Defect formation energy and maximum gap near the Fermi level in selenium vacancies in crystals that contain sulfur

For 11 selenium vacancies in crystals that contain sulfur, defect formation energy and maximum gap near the Fermi level were calculated with r2SCAN+D3(BJ), using VASP. The results are collected below.

| crystal | crystal structure | defect | defect formation energy (eV) | max. gap near the Fermi level (eV) |
|---|---|---|---|---|
| AlGa7Se5S3 | P3m1 | Se vacancy (site 1 of 5), cell of 47 atoms | 3.6 | 0.864 |
| Hf5Se9S | P3m1 | Se vacancy (site 3 of 9), cell of 44 atoms | 4.2 | 0.536 |
| WMoSe2S2 | Cm | Se vacancy (site 2 of 4), cell of 23 atoms | 3.1 | 0.385 |
| HfSnSe3S | P3m1 | Se vacancy (site 2 of 3), cell of 23 atoms | 1.7 | 0.640 |
| Ga4Se3S | P3m1 | Se vacancy (site 1 of 3), cell of 31 atoms | 3.2 | 0.505 |
| WMoSe3S | P3m1 | Se vacancy (site 2 of 3), cell of 23 atoms | 3.2 | 0.693 |
| ZrTiSeS3 | P3m1 | Se vacancy, cell of 23 atoms | 2.4 | 0.470 |
| Sn2SeS3 | Cm | Se vacancy (site 2 of 2), cell of 23 atoms | 1.8 | 0.786 |
| Mo2SeS3 | Pm | Se vacancy, cell of 35 atoms | 2.7 | 0.517 |
| Zr2Hf3Se7S3 | P3m1 | Se vacancy (site 2 of 7), cell of 44 atoms | 3.6 | 0.344 |
| Zr2TiSe4S2 | P3m1 | Se vacancy (site 4 of 4), cell of 35 atoms | 3.7 | 0.365 |

Compared crystal by crystal, maximum gap near the Fermi level and defect formation energy follow no recognizable pattern. Defect energies are given for neutral defects, with atoms exchanged with the pure elements.